### Mean nearest-neighbour distance and band gap for a set of crystals of space group I-42d that contain oxygen

This table contains 6 crystals of space group I-42d that contain oxygen and their mean nearest-neighbour distance and band gap, each calculated with r2SCAN in VASP.

| crystal | mean nearest-neighbour distance (Å) | band gap (eV) |
|---|---|---|
| Mg2SiO4 | 1.7316 | 5.3 |
| Mg2GeO4 | 1.8292 | 3.9 |
| MgCdO2 | 2.0285 | 1.7 |
| CaGeH2O4 | 1.4300 | 5.0 |
| GePbH2O4 | 1.4533 | 4.4 |
| Mg2SnO4 | 1.9610 | 2.8 |

Crystals with a larger mean nearest-neighbour distance tend to have a smaller band gap. The tendency does not hold for Mg2SiO4 and CaGeH2O4. Although Mg2SiO4 has the larger mean nearest-neighbour distance, 1.7316 Å compared with 1.4300 Å, its band gap of 5.3 eV is larger than the 5.0 eV of CaGeH2O4. In the series Mg2SiO4 1.7316 Å, Mg2GeO4 1.8292 Å, Mg2SnO4 1.9610 Å, one element is replaced by the next one down its group, and the mean nearest-neighbour distance rises at each step. At 2.0285 Å, the mean nearest-neighbour distance of MgCdO2 is the largest in the set. That of CaGeH2O4, 1.4300 Å, is the smallest.